# Volume per atom and band gap of crystals of space group Imm2

For 8 crystals of space group Imm2 I calculated the volume per atom and band gap with PBE, using VASP. The results are in the table.

```
crystal    volume per atom (Å³)  band gap (eV)
Si3Ge3Sn4                  27.5            0.0
NbW3C4                     10.8            0.0
TaWN2                      10.6            0.0
SrAl2Ga2                   22.0            0.0
GaB2As3                    16.8            0.5
TiSi4C5                    11.0            1.3
Al2InP3                    22.5            1.6
K2TaNbO6                   13.2            2.1
```

In this table the volume per atom and the band gap showed no clear relation. A close pair in volume per atom was NbW3C4 and TiSi4C5, at 10.8 Å³ and 11.0 Å³. Their band gap was not close at all: 0.0 eV and 1.3 eV. As is usual for PBE, the calculated band gaps were likely smaller than measured ones.